**Data for crystals of four elements: calculated densities of states near the Fermi level**

This table collects calculated densities of states near the Fermi level for 6 crystals of four elements. The method throughout is SCAN, and the program is GPAW. All structures were first relaxed with r2SCAN+rVV10. Only then were the listed properties calculated, with a different method. The mean atomic mass listed here follows from the formula alone and is not an output of the calculations.

| crystal | structure | mean atomic mass (u) | DOS within 0.2 eV of the Fermi level (states/eV per atom) |
|---|---|---|---|
| HgSnTeSe | P-6m2 | 131 | 0.299 |
| TaMo2Te4Se2 | P3m1 | 116 | 0.456 |
| HfMoTe2S2 | P-6m2 | 99 | 0.540 |
| ZrMoTe2S2 | P-6m2 | 84 | 0.576 |
| TiMoTe2S2 | P-6m2 | 77 | 0.570 |
| GaBPN | P3m1 | 31 | 0.153 |

Sorting the table by the density of states near the Fermi level leaves the mean atomic mass without any clear pattern. Of the crystals listed, 3 contain sulfur. Their mean density of states near the Fermi level is 0.562 states/eV per atom, while that of the others is 0.303 states/eV per atom. The series TiMoTe2S2 0.570 states/eV per atom, ZrMoTe2S2 0.576 states/eV per atom, HfMoTe2S2 0.540 states/eV per atom replaces one element by the next member of its group at each step. The density of states near the Fermi level does not move the same way throughout. The highest density of states near the Fermi level in the table belongs to ZrMoTe2S2 (0.576 states/eV per atom). The lowest density of states near the Fermi level belongs to GaBPN (0.153 states/eV per atom).